Calculated electron affinity and band gap of films that contain aluminium

For 7 films that contain aluminium, the electron affinity and band gap were calculated with r2SCAN+D3(BJ) using VASP, and the values are given below. All calculations were performed on structures previously relaxed with r2SCAN.

```
crystal	crystal structure	film	electron affinity (eV)	band gap (eV)
AlN(10-10)	wurtzite	13.6 Å	2.58	3.2
AlIn2P3(010)	Cc	7.0 Å	3.71	1.9
Al2GaSb2As(100)	Imm2	8.6 Å	4.02	1.2
Al5SbAs3P(010)	Cm	8.1 Å	4.11	1.5
AlAs(110)	zinc blende	14.1 Å	4.39	1.2
Al3SbPN(010)	Cm	5.4 Å	4.53	0.7
AlInSbP(11-20)	R3m	6.4 Å	4.64	0.7
```

Among the crystals, 4 contain antimony. Their mean band gap is 1.0 eV, against 2.1 eV for the remainder. Where the electron affinity is larger, the band gap is mostly smaller. An exception is found in Al5SbAs3P(010) and Al2GaSb2As(100): the electron affinity of Al5SbAs3P(010) is larger (4.11 eV against 4.02 eV), yet its band gap is larger (1.5 eV against 1.2 eV).